Maximum gap near the Fermi level, distance to the site's neighbours and change in volume per atom of point defects in crystals that contain calcium

I calculated the maximum gap near the Fermi level, distance to the site's neighbours and change in volume per atom of 10 point defects in crystals that contain calcium with PBEsol in the unnamed code, and the table below lists the results.

```
crystal    crystal structure                      defect  max. gap near the Fermi level (eV)  mean distance to neighbours (Å)  change in volume (%)
Ba2CaWO6                I4/m   K-doped, cell of 30 atoms                               2.962                           3.0024                  0.29
CaV2O6                  C2/m   S-doped, cell of 54 atoms                               2.045                           2.0616                 -0.41
CaSiO3      cubic perovskite  Bi-doped, cell of 40 atoms                               3.320                           2.0374                  9.21
CaC2                    C2/m  Ge-doped, cell of 72 atoms                               0.853                           1.7573                  0.99
Ca4Bi2O               I4/mmm                      25% Te                               0.932                           3.2761                 -0.73
CaSc2O4                 Cmcm  Na-doped, cell of 42 atoms                               2.873                           2.4432                 -0.03
CaMo2PbO8                I-4   V-doped, cell of 24 atoms                               2.167                           1.7297                 -4.63
Ca3SiO                  Imma                       25% S                               0.500                           2.6163                  8.76
Ca4GeN4               P2_1/c  Sb-doped, cell of 36 atoms                               1.204                           2.0173                  2.54
Ca2Ta2O7               Fd-3m  Se-doped, cell of 44 atoms                               1.736                           2.4236                  3.42
```

The change in volume per atom does not follow the maximum gap near the Fermi level in any obvious way here. The change in volume per atom runs from -4.63 % for V-doped CaMo2PbO8 up to 9.21 % for Bi-doped CaSiO3.